Computed elastic constant C33, transverse speed of sound and density of states near the Fermi level of crystals of three elements

For 12 crystals of three elements, we calculated the elastic constant C33, transverse speed of sound and density of states near the Fermi level with PBEsol in the unnamed plane-wave code, and the results are collected below.

| crystal | C33 (GPa) | transverse speed of sound (km/s) | DOS within 0.2 eV of the Fermi level (states/eV per atom) |
|---|---|---|---|
| Ta2VN3 (P-6m2) | 875.5 | 4.48 | 0.08 |
| VWN2 (P-3m1) | 867.3 | 4.55 | 0.48 |
| Mo2SiC (P-6m2) | 537.5 | 4.53 | 0.39 |
| ZrNbB4 (P6/mmm) | 472.1 | 5.99 | 0.23 |
| HfTi4N4 (I4/m) | 464.3 | 4.48 | 0.47 |
| ZrWN (P3m1) | 439.6 | 3.27 | 0.31 |
| NbAlC2 (P3m1) | 238.6 | 3.81 | 0.19 |
| Ta2Al5Rh (P4/mmm) | 234.7 | 3.13 | 0.57 |
| Sc3AuRu2 (P4/mmm) | 200.8 | 2.56 | 0.40 |
| Ti2GaCu (I4/mmm) | 184.1 | 2.54 | 1.08 |
| Mg2PtSn (P6_3/mmc) | 170.7 | 2.18 | 0.21 |
| La3Sb2S (P-3m1) | 90.4 | 2.36 | 0.37 |

Broadly speaking, crystals whose elastic constant C33 is higher mostly have a higher transverse speed of sound too. One exception is Ta2VN3 against ZrNbB4: Ta2VN3 has the higher elastic constant C33 (875.5 GPa against 472.1 GPa), yet its transverse speed of sound is lower, at 4.48 km/s compared with 5.99 km/s. In this set, Mg2PtSn has the lowest transverse speed of sound, at 2.18 km/s, and ZrNbB4 the highest transverse speed of sound, at 5.99 km/s.